### Calculated formation energy, minimum direct gap, volume per atom and effective electron mass for crystals that contain cadmium

Let's start with the table. It holds the formation energy, minimum direct gap, volume per atom and effective electron mass of 12 crystals that contain cadmium, all computed with LDA in CP2K.

```
crystal,formation energy (eV/atom),minimum direct gap (eV),volume per atom (Å³),electron mass (mₑ)
CdSnO3 (C2/m),-1.50,0.5,13.41,0.13
In2CdO4 (spinel),-1.65,1.0,13.69,0.16
MgCdCl4 (P2/c),-1.64,3.7,22.22,0.38
CdCl2 (R-3m),-1.25,3.3,23.44,0.32
MgCdHgS3 (P3m1),-0.79,0.6,23.87,0.08
MgCd3HgS5 (R3m),-0.74,0.5,24.09,0.08
Mg3Cd2Se2S3 (R3m),-1.03,1.6,24.52,0.16
Cd6SeS5 (P3m1),-0.64,0.6,24.92,0.08
Mg2CdSn5Se8 (Pm),-0.50,0.6,26.20,0.26
Cs2CdCl2F2 (P4/mmm),-2.24,3.7,26.73,0.43
Mg6CdTe5Se2 (R3m),-0.83,1.2,31.02,0.16
MgCd4Te5 (R3m),-0.46,0.9,33.46,0.07
```

In general, a larger minimum direct gap comes with a larger effective electron mass in this table, with some exceptions. One pair that breaks the pattern is MgCd4Te5 and CdSnO3. The minimum direct gap of MgCd4Te5 is 0.9 eV and that of CdSnO3 is 0.5 eV, yet the effective electron mass of MgCd4Te5, 0.07 mₑ, is smaller than the 0.13 mₑ of CdSnO3. Comparing In2CdO4 with Mg2CdSn5Se8 likewise goes against the trend. With 1.0 eV, In2CdO4 has a larger minimum direct gap than Mg2CdSn5Se8 at 0.6 eV, but In2CdO4 ends up with an effective electron mass of 0.16 mₑ, which is smaller than the 0.26 mₑ we get for Mg2CdSn5Se8. For the 3 crystals that contain chlorine, the minimum direct gap averages 3.6 eV, compared with 0.8 eV for the remaining ones. It is worth remembering that some of these crystals exist only on paper, and calculations of this kind do not show which of them can be made.